Data for crystals of space group P4/mmm that contain lead: transverse speed of sound, formation energy and Young's modulus

Calculations with PBEsol in VASP were performed for 7 crystals of space group P4/mmm that contain lead, and the resulting transverse speed of sound, formation energy and Young's modulus are collected in the table below.

| crystal | transverse speed of sound (km/s) | formation energy (eV/atom) | Young's modulus (GPa) |
|---|---|---|---|
| SnPb | 1.1 | 0.1257 | 31.93 |
| LaPdPb2 | 1.6 | −0.4367 | 70.67 |
| Pb2TeSe | 1.8 | −0.4234 | 70.24 |
| SnPbSe2 | 2.0 | −0.4876 | 76.28 |
| FePbO2 | 2.5 | −0.9969 | 143.96 |
| SrPbO2 | 2.5 | −1.9538 | 126.14 |
| TaPbNO2 | 3.2 | −1.6334 | 288.92 |

Crystals with a higher formation energy mostly have a lower transverse speed of sound. Pb2TeSe and LaPdPb2 run against this tendency. Although Pb2TeSe has the higher formation energy (−0.4234 eV/atom, compared with −0.4367 eV/atom for LaPdPb2), its transverse speed of sound of 1.8 km/s is higher than the 1.6 km/s of LaPdPb2. A mean formation energy of −1.5280 eV/atom is found for the 3 crystals that contain oxygen, compared with −0.3055 eV/atom for the rest. Of the crystals listed, SnPb has the highest formation energy, at 0.1257 eV/atom, and SrPbO2 the lowest, at −1.9538 eV/atom.